The following table presents the net spin moment per atom and band gap on the k-point mesh of 14 crystals that contain boron, as calculated with PBE+U using VASP. Zero stands for any gap under 0.1 eV.

```
crystal               net moment per atom (μB)  gap on the k-point mesh (eV)
Eu5B4P6 (P4/mbm)                           2.3                          0.00
Gd3Ni7BC (P6_3/mmc)                        1.8                          0.00
Eu3Pd7BC (P6_3/mmc)                        1.8                          0.00
Gd3Ru6Sn2B2 (P-62m)                        1.6                          0.00
EuAu2B2 (Fddd)                             1.4                          0.00
V5BO9 (Cmc2_1)                             0.7                          1.55
LiEuB3S6 (Cc)                              0.6                          2.29
V4B6O15 (R3)                               0.2                          2.19
LiVBO4 (Pnma)                              0.1                          2.58
EuGd3B24 (P4/mmm)                          0.0                          0.00
CsNiBO3 (P2_12_12_1)                       0.0                          3.58
CdFe2B2O7 (R-3c)                           0.0                          3.02
CaV2B2O7 (R-3c)                            0.0                          2.41
Li2Fe2B2O7 (P-31c)                         0.0                          2.99
```

A larger net spin moment per atom is, for the most part, accompanied by a smaller band gap on the k-point mesh. One deviation concerns LiEuB3S6 and EuGd3B24. The net spin moment per atom is larger for LiEuB3S6, at 0.6 μB against 0.0 μB, but the band gap on the k-point mesh of LiEuB3S6, 2.29 eV, is larger than that of EuGd3B24, 0.00 eV. A comparison of averages gives a mean net spin moment per atom of 0.1 μB for the 7 crystals that contain oxygen, against 1.4 μB for all other entries.